# Values of minimum direct gaps in crystals that contain gallium

Below are calculated minimum direct gaps for 9 crystals that contain gallium. The values come from HSE06@PBE calculations run in GPAW 26.7.0. All calculations start from structures previously relaxed with PBE. Unlike the other columns, the mean atomic mass does not come from the calculations but from the formula.

| crystal | structure | mean atomic mass (u) | minimum direct gap (eV) |
|---|---|---|---|
| AlGa7N8 | Cm | 39 | 3.2 |
| InGaZnO4 | Imma | 45 | 3.0 |
| GaB5P6 | P31m | 26 | 1.8 |
| LaGa2BiO6 | I-42m | 58 | 3.9 |
| GaB3P4 | P-43m | 28 | 1.2 |
| Ga6Se7 | P2_1/m | 75 | 1.3 |
| LiMg6GaO8 | P4/mmm | 22 | 4.6 |
| GaB2As3 | Imm2 | 53 | 1.5 |
| GaB2P3 | Cmc2_1 | 31 | 1.2 |

Sorting by minimum direct gap leaves the mean atomic mass without a recognizable pattern.